The table below lists the lattice parameter b, band gap and density of 15 crystals of space group Pm that contain nitrogen, calculated with PBE in VASP. The mean atomic mass in the table is not a result of the calculations. It follows directly from the formula.

| crystal | b (Å) | mean atomic mass (u) | band gap (eV) | density (g/cm³) |
|---|---|---|---|---|
| Al3Ga3In2N8 | 3.2659 | 39.5 | 0.999 | 5.3 |
| Nb3Al2GaN8 | 3.3107 | 36.7 | 1.733 | 4.4 |
| AlBPN | 3.1639 | 20.7 | 0.000 | 2.9 |
| Ga3BiN4 | 3.3149 | 59.3 | 0.000 | 7.2 |
| Al3Ga2InN6 | 3.2200 | 34.9 | 1.805 | 4.9 |
| SiGe4SnN8 | 3.1334 | 39.2 | 1.695 | 5.0 |
| Si2Ge3PbN8 | 3.1076 | 42.4 | 1.178 | 5.5 |
| ZrSi5N8 | 3.0043 | 24.6 | 2.591 | 3.5 |
| Ge2SnN4 | 3.2251 | 45.7 | 0.858 | 5.4 |
| Ga4AsP2N | 3.7753 | 53.7 | 0.000 | 4.7 |
| Y3Al3Sb2N8 | 3.4186 | 44.0 | 0.579 | 5.0 |
| Al4Ga3BN8 | 3.1110 | 27.5 | 3.028 | 4.4 |
| AlGa3In4AsN7 | 3.4572 | 54.3 | 0.000 | 6.1 |
| Al2InN3 | 3.2517 | 35.1 | 1.571 | 4.8 |
| ScGa3In4N8 | 3.4346 | 51.6 | 0.476 | 6.0 |

On the whole, the lattice parameter b tends to be larger where the mean atomic mass is higher. Si2Ge3PbN8 and Al3Ga2InN6 go against this. The mean atomic mass of Si2Ge3PbN8 is higher (42.4 u against 34.9 u), but its lattice parameter b is smaller than that of Al3Ga2InN6 (3.1076 Å against 3.2200 Å). The smallest lattice parameter b belongs to ZrSi5N8, at 3.0043 Å. The largest belongs to Ga4AsP2N, at 3.7753 Å.